Calculated band gap on the k-point mesh and net spin moment per atom of crystals of four elements

I've put the band gap on the k-point mesh and net spin moment per atom of 10 crystals of four elements into the table below. The figures come from r2SCAN calculations run in VASP. The crystal structures themselves come from an earlier relaxation with PBE+U. A gap below 0.1 eV counts as zero.

```
crystal,gap on the k-point mesh (eV),net moment per atom (μB)
RbCaV3O9 (P-6c2),3.0,0.00
VFeO2F2 (Pmc2_1),0.0,0.50
Ba2VWO6 (Fm-3m),0.4,0.00
V3Ag2SnO8 (Cc),0.5,0.00
La4CrCuO8 (P4/mmm),0.0,0.00
AlNi3B6O15 (R3),0.6,0.12
Mn2InBiO6 (R3),0.5,0.80
CsTiCoF7 (Cmcm),1.4,0.30
VZn2SeO7 (P2_1),0.0,0.09
Ti2VCuO6 (R3),0.0,0.00
```

Comparing band gap on the k-point mesh with net spin moment per atom across these crystals, I find no recognisable pattern.